# Table of elastic constant C33, shear modulus and density for crystals of three elements

Each row of the table is one of 9 crystals of three elements. The columns give elastic constant C33, shear modulus and density, calculated with PW91 and the program VASP 6.6.1.

| crystal | structure | C33 (GPa) | shear modulus (GPa) | density (g/cm³) |
|---|---|---|---|---|
| HfSiC2 | P-4m2 | 275.38 | 44.47 | 7.23 |
| Si6GeSn | R3m | 156.24 | 51.65 | 3.31 |
| Mg2AsH | P4/mmm | 153.91 | 38.80 | 3.14 |
| Si7Ge8Sn | P-4m2 | 121.59 | 50.91 | 4.05 |
| SnPbTe2 | P4/mmm | 113.08 | 26.17 | 7.06 |
| ScInSe3 | P6_3/mmc | 107.50 | 13.57 | 4.81 |
| AlGa2As3 | I-4m2 | 100.21 | 40.72 | 4.58 |
| AlGa2Sb3 | I-4m2 | 73.89 | 28.89 | 4.89 |
| SiSn2Pb | P-4m2 | 57.53 | 19.09 | 5.80 |

For Si6GeSn the shear modulus is 51.65 GPa, the highest value in the table. For ScInSe3 it is 13.57 GPa, the lowest value. The shear modulus and the elastic constant C33 go roughly hand in hand here. A higher shear modulus generally comes with a higher elastic constant C33.

AlGa2As3 and SnPbTe2 run against this tendency. Although AlGa2As3 has the higher shear modulus (40.72 GPa, compared with 26.17 GPa for SnPbTe2), its elastic constant C33 of 100.21 GPa is lower than the 113.08 GPa of SnPbTe2. Some crystals here contain silicon, namely 4 of them. Their shear modulus averages 41.53 GPa. The rest average 29.63 GPa.

PW91 usually gives volumes slightly larger than measured. The densities are therefore slightly too low.